# Formation energy, phonon-limited resistivity at 300 K and mean nearest-neighbour distance, calculated for crystals that contain tantalum

This table holds calculated formation energy, phonon-limited resistivity at 300 K and mean nearest-neighbour distance for 12 crystals that contain tantalum. The method was r2SCAN, and the program was the unnamed code.

```
crystal     structure  formation energy (eV/atom)  resistivity from phonons at 300 K (μΩ cm)  mean nearest-neighbour distance (Å)
TaNbW2        Heusler                       −0.06                                          6                                 2.79
Ti2TaW5        I4/mmm                       −0.01                                         13                                 2.75
TaMo2       CdI2 type                       −0.11                                          5                                 2.75
TaRu3      Cu3Au type                       −0.20                                         13                                 2.74
ZrTaSi           Fmmm                       −0.71                                         27                                 2.67
TaZn2     cubic Laves                       −0.15                                         19                                 2.63
Ta2Al3Ni     P6_3/mmc                       −0.53                                         18                                 2.58
Ti2TaSi6         C222                       −0.51                                         13                                 2.56
TaReMoP3          P-6                       −0.66                                         41                                 2.46
Ti3TaC4         Pm-3m                       −1.03                                         14                                 2.18
Ta3VCN3          P3m1                       −1.06                                         33                                 2.18
TaMoN2            P-6                       −0.87                                         78                                 2.06
```

Phonon-limited resistivity at 300 K ranges from 5 μΩ cm for TaMo2 to 78 μΩ cm for TaMoN2. A larger mean nearest-neighbour distance tends to go with a lower phonon-limited resistivity at 300 K, with some exceptions. ZrTaSi and Ti2TaSi6 go against this tendency. The mean nearest-neighbour distance of ZrTaSi is 2.67 Å and that of Ti2TaSi6 is 2.56 Å, but the phonon-limited resistivity at 300 K of ZrTaSi, 27 μΩ cm, is higher than that of Ti2TaSi6, 13 μΩ cm. Phonon-limited resistivity at 300 K values of 19 μΩ cm for TaZn2 and 14 μΩ cm for Ti3TaC4 give another exception: the phonon-limited resistivity at 300 K of TaZn2 is higher, although its mean nearest-neighbour distance is larger (2.63 Å against 2.18 Å). For the 3 crystals that contain molybdenum, the phonon-limited resistivity at 300 K averages 41 μΩ cm. The remaining crystals average 17 μΩ cm.